Band gap, mean nearest-neighbour distance, ionisation energy and electron affinity of films that contain sodium

For 10 films that contain sodium I computed the band gap, mean nearest-neighbour distance, ionisation energy and electron affinity with PBE. The calculations were carried out in Quantum ESPRESSO, and the table summarizes the results.

| crystal | crystal structure | film | band gap (eV) | mean nearest-neighbour distance (Å) | ionisation energy (eV) | electron affinity (eV) |
|---|---|---|---|---|---|---|
| Na2LiF3(10-10) | P-3m1 | 8.2 Å | 5.14 | 2.0390 | 6.816 | 1.677 |
| K2NaCl3(11-20) | P-3m1 | 4.3 Å | 4.53 | 2.8337 | 6.139 | 1.613 |
| NaLuO2(001) | I4_1/amd | 10.1 Å | 2.90 | 2.1915 | 4.340 | 1.443 |
| Na2TaNbO6(11-20) | R-3 | 8.3 Å | 2.51 | 2.0014 | 6.408 | 3.898 |
| Na2Au2TeSe(010) | Amm2 | 9.3 Å | 1.98 | 2.6796 | 5.176 | 3.192 |
| RbNaS(111) | – | 9 Å, Na at the surface | 1.63 | 3.3039 | 4.136 | 2.502 |
| Na2ZnGeO4(010) | C2/m | 4.5 Å | 0.87 | 1.9568 | 4.093 | 3.218 |
| Na3Li3Sb2(11-20) | P3m1 | 7.6 Å | 0.66 | 2.9277 | 3.349 | 2.685 |
| Na3Sb(0001) | P6_3/mmc | 14.3 Å | 0.51 | 3.1233 | 2.830 | 2.320 |
| Na3Li3Bi2(11-20) | P-6m2 | 5.2 Å | 0.41 | 2.9254 | 3.058 | 2.645 |

At 5.14 eV, the band gap of Na2LiF3(10-10) is the largest in the table. The smallest band gap, 0.41 eV, belongs to Na3Li3Bi2(11-20). I observe a general tendency for the band gap to be larger in crystals whose ionisation energy is higher, with some exceptions. The trend breaks down for Na2TaNbO6(11-20) relative to K2NaCl3(11-20). Its ionisation energy is higher, at 6.408 eV against 6.139 eV, but its band gap is smaller, at 2.51 eV against 4.53 eV.